## How crystals of space group P6_3/m differ in formation energy and lattice parameter a

Here are 6 crystals of space group P6_3/m, with their formation energy and lattice parameter a as calculated with PBE+D3 using CP2K.

| crystal | formation energy (eV/atom) | a (Å) |
|---|---|---|
| La2Si3O9 | -3.05 | 6.835 |
| Si3Bi2O9 | -2.16 | 6.864 |
| Si3Sb2O9 | -2.15 | 6.898 |
| Si3As2O9 | -2.09 | 6.821 |
| Si3N4 | -1.19 | 7.639 |
| Sn3N4 | 0.38 | 8.951 |

Looking at lattice parameter a alone, Sn3N4 leads with 8.951 Å, and Si3As2O9 trails with 6.821 Å. By and large, the higher the formation energy, the larger the lattice parameter a. Si3As2O9 and Si3Bi2O9 go against this tendency. Si3As2O9 has the higher formation energy (-2.09 eV/atom against -2.16 eV/atom), yet its lattice parameter a is smaller than that of Si3Bi2O9: 6.821 Å compared with 6.864 Å. Along Si3As2O9 6.821 Å, Si3Sb2O9 6.898 Å, Si3Bi2O9 6.864 Å, with a single element moving down its group, the lattice parameter a shifts back and forth rather than in one direction.